Maximum shift of a host atom and defect formation energy of point defects in crystals that contain niobium

What follows are the calculated maximum shift of a host atom and defect formation energy of 18 point defects in crystals that contain niobium. The method was SevenNet-l3i5, and the program was SevenNet 0.13.0.

| crystal | crystal structure | defect | max. shift of a host atom (Å) | defect formation energy (eV) |
|---|---|---|---|---|
| Zr3NbN4 | Cmmm | O interstitial, cell of 33 atoms | 0.297 | 0.0 |
| NbSi2 | P6_222 | O interstitial, cell of 28 atoms | 0.467 | 0.3 |
| NbWSi4 | C2/m | W-on-Nb antisite, cell of 36 atoms | 0.039 | 0.6 |
| Ta2NbCN2 | Pm | C vacancy, cell of 35 atoms | 0.064 | 1.3 |
| TaNb3O8 | Cmmm | Nb vacancy (site 1 of 2), cell of 23 atoms | 0.323 | 1.4 |
| TaNb2N3 | P-6m2 | O interstitial, +1.5% biaxial strain in the (0001) plane, cell of 25 atoms | 0.220 | 1.4 |
| Nb3Sn | Pm-3n | Sn-on-Nb antisite, cell of 32 atoms | 0.100 | 1.7 |
| TaNb3Se8 | P2/m | Se vacancy (site 2 of 4), cell of 23 atoms | 0.403 | 2.5 |
| TaNbVN3 | P3m1 | Ta vacancy, cell of 23 atoms | 0.132 | 2.5 |
| HfNbO4 | P-4m2 | Nb vacancy, cell of 23 atoms | 0.411 | 2.6 |
| TiTaNbC3 | P3m1 | N interstitial, cell of 25 atoms | 0.393 | 2.7 |
| TaNb3P4 | C2 | Nb vacancy (site 2 of 2), cell of 31 atoms | 0.064 | 2.9 |
| Hf2TiNb3N6 | P3m1 | Ti vacancy, cell of 47 atoms | 0.110 | 3.6 |
| Hf3NbO8 | Pmm2 | O vacancy (site 4 of 6), cell of 23 atoms | 0.239 | 4.5 |
| YNbO4 | P2/c | O vacancy (4-fold site), cell of 23 atoms | 0.196 | 5.7 |
| NbP | WC type | Nb interstitial, cell of 37 atoms | 1.701 | 7.4 |
| Ti3NbO8 | Cmmm | Ti vacancy (site 1 of 2), cell of 23 atoms | 0.264 | 9.4 |
| Ta3NbO10 | Amm2 | Ta vacancy (site 3 of 3), cell of 27 atoms | 0.415 | 17.9 |

Of all the crystals here, the Ta vacancy in Ta3NbO10 has the highest defect formation energy, at 17.9 eV. The O interstitial in Zr3NbN4 has the lowest, at 0.0 eV. In this table, the defect formation energy and the maximum shift of a host atom show no clear relation. Split the table in two. The 6 crystals that contain oxygen average 6.9 eV in defect formation energy, and the remaining ones average 2.2 eV. The defects carry no charge. Their energies refer to atoms exchanged with the pure elements.